Here we look at 9 films with (010) faces. Their surface energy and mean nearest-neighbour distance were calculated in UPET with PET-OMat-S, and the table below shows the results.

| crystal | crystal structure | film | surface energy (J/m²) | mean nearest-neighbour distance (Å) |
|---|---|---|---|---|
| Ta3CN2(010) | Amm2 | 9.2 Å | 2.751 | 2.061 |
| WMoSi4(010) | P2_1/m | 4.6 Å | 2.033 | 2.533 |
| AlCo2Ir(010) | Immm | 4.1 Å | 1.924 | 2.428 |
| Zr2ZnAl2Ni(010) | C2/m | 5.7 Å | 1.686 | 2.577 |
| ZrHfC2(010) | Pmmn | 9.3 Å | 1.663 | 2.288 |
| NbVAs4(010) | Cm | 6.7 Å | 1.361 | 2.535 |
| PdPtGe2(010) | Pmc2_1 | 18.8 Å | 1.352 | 2.499 |
| Al2Ni(010) | P2_1/m | 5.6 Å | 1.104 | 2.378 |
| NaCoF4(010) | Cmmm | 3.6 Å | 0.201 | 1.981 |

If you compare the surface energy with the mean nearest-neighbour distance, you will not find a consistent pattern in this table. The mean nearest-neighbour distance is largest for Zr2ZnAl2Ni(010), at 2.577 Å, and smallest for NaCoF4(010), at 1.981 Å.